## Worked example: mean nearest-neighbour distance, density of states near the Fermi level, maximum zone-centre phonon frequency without LO shift and density of crystals that contain copper

We start from a table of 6 crystals that contain copper. The columns give the mean nearest-neighbour distance, density of states near the Fermi level, maximum zone-centre phonon frequency without LO shift and density, which were obtained from rVV10 calculations run in the unnamed code.

| crystal | structure | mean nearest-neighbour distance (Å) | DOS within 0.2 eV of the Fermi level (states/eV per atom) | max. phonon at Γ, no LO shift (cm⁻¹) | density (g/cm³) |
|---|---|---|---|---|---|
| AlCu | WC type | 2.599 | 0.2 | 307.7 | 5.458 |
| Ga2CuS4 | P-3m1 | 2.315 | 0.4 | 408.2 | 3.847 |
| MgCu2 | cubic Laves | 2.641 | 0.4 | 298.4 | 5.707 |
| AlNiCu2 | F-43m | 2.513 | 0.4 | 296.4 | 7.234 |
| CoCuSe2 | P-4m2 | 2.419 | 1.1 | 238.1 | 5.924 |
| TiCu | NiAs type | 2.494 | 1.6 | 295.0 | 5.589 |

Reading down the maximum zone-centre phonon frequency without LO shift column, Ga2CuS4 has the highest value at 408.2 cm⁻¹, and CoCuSe2 has the lowest at 238.1 cm⁻¹. Comparing the columns, crystals with a higher maximum zone-centre phonon frequency without LO shift mostly have a lower density of states near the Fermi level. An exception appears with Ga2CuS4 and AlCu. Although Ga2CuS4 has the higher maximum zone-centre phonon frequency without LO shift (408.2 cm⁻¹ against 307.7 cm⁻¹), its density of states near the Fermi level of 0.4 states/eV per atom is higher than the 0.2 states/eV per atom of AlCu. MgCu2 and TiCu are close in maximum zone-centre phonon frequency without LO shift (298.4 cm⁻¹ and 295.0 cm⁻¹) and still differ clearly in density of states near the Fermi level (0.4 states/eV per atom and 1.6 states/eV per atom).